# Table of formation energy, volume per atom and density for crystals that contain germanium

This exercise uses 16 crystals that contain germanium. Their formation energy, volume per atom and density come from calculations with rev-vdW-DF2 in VASP. The mean atomic mass was worked out from the formula. It is not a result of the calculations.

\begin{tabular}{lrrrrr}
\hline
crystal & structure & formation energy (eV/atom) & mean atomic mass (u) & volume per atom (Å³) & density (g/cm³) \\
\hline
TaGe2SbTe5 & P3m1 & -0.044 & 120.66 & 28.523 & 7.0 \\
Ge2SnTe2Se & P3m1 & -0.220 & 99.69 & 27.603 & 6.0 \\
ZrGeCl6 & P-31m & -1.544 & 47.07 & 28.232 & 2.8 \\
InGeSbTe4 & Cm & -0.156 & 117.09 & 30.929 & 6.3 \\
GeSn3O4 & P4mm & -1.385 & 61.59 & 16.989 & 6.0 \\
Ge2SeS & P2\_1/c & -0.318 & 64.07 & 22.290 & 4.8 \\
GeSnPCl & Pmn2\_1 & -0.345 & 64.44 & 24.788 & 4.3 \\
Si5Ge3PbC3 & P3m1 & 0.174 & 50.13 & 15.958 & 5.2 \\
GeBiTe3 & R-3 & -0.144 & 132.88 & 33.597 & 6.6 \\
Ge3SnTe2S2 & Pm & -0.251 & 81.99 & 25.753 & 5.3 \\
In2GeBi2Te7 & P-3m1 & -0.206 & 134.45 & 31.951 & 7.0 \\
GaInGe2Te5 & P3m1 & -0.147 & 107.53 & 28.238 & 6.3 \\
GePb5O8 & P-1 & -1.310 & 88.33 & 16.362 & 9.0 \\
GeSn4C3 & P3m1 & 0.752 & 72.94 & 19.018 & 6.4 \\
Ge3Te2Se2S2 & C2/m & -0.110 & 77.24 & 23.934 & 5.4 \\
PtGe3Se2S2 & Imm2 & -0.203 & 79.38 & 19.650 & 6.7 \\
\hline
\end{tabular}

As a rule, the volume per atom is larger in the crystals whose mean atomic mass is higher. The rule is not strict. Not every pair follows the trend. Take GePb5O8 and ZrGeCl6, with a mean atomic mass of 88.33 u and 47.07 u. The volume per atom values are 16.362 Å³ and 28.232 Å³. So the volume per atom of GePb5O8 is smaller, against the trend. 8 crystals in the table contain tellurium. Their mean volume per atom is 28.816 Å³. The other crystals have a mean volume per atom of 20.411 Å³.